Crystals of space group Cm: densities

Table entries give the densities for 11 crystals of space group Cm. These values come from PBEsol calculations carried out in VASP. Mean atomic masses are taken from the formula of each crystal.

| crystal | mean atomic mass (u) | density (g/cm³) |
|---|---|---|
| Si8Sn3C | 49 | 3.903 |
| AlGa4InP6 | 51 | 4.001 |
| Al4InBN6 | 26 | 4.241 |
| Al3InSb3As | 79 | 4.588 |
| Mg3Zn2Cd4Se9 | 76 | 4.815 |
| Sc3AlGa3N7 | 34 | 5.494 |
| Cd4Te2SeS | 102 | 5.605 |
| In8CdHgSb8Se2 | 118 | 5.844 |
| ZnCd3Hg4Te8 | 139 | 6.874 |
| WSiC2 | 59 | 8.503 |
| Pt2SnPb7 | 196 | 12.324 |

The density ranges from 3.903 g/cm³ for Si8Sn3C to 12.324 g/cm³ for Pt2SnPb7. The density and the mean atomic mass tend to increase together. The tendency does not hold for WSiC2 and Cd4Te2SeS: WSiC2 has the higher density, 8.503 g/cm³ against 5.605 g/cm³, but a lower mean atomic mass, 59 u against 102 u. Of the two, Cd4Te2SeS is the less dense, although its atoms are heavier. The reason is that its atoms take up more room, with a volume per atom of 30.2 Å³ against 11.5 Å³ for WSiC2. Density is the mean atomic mass divided by the volume per atom. The larger volume therefore outweighs the higher mass. The 4 crystals that contain aluminium have a mean density of 4.581 g/cm³. For the others, the mean is 6.838 g/cm³.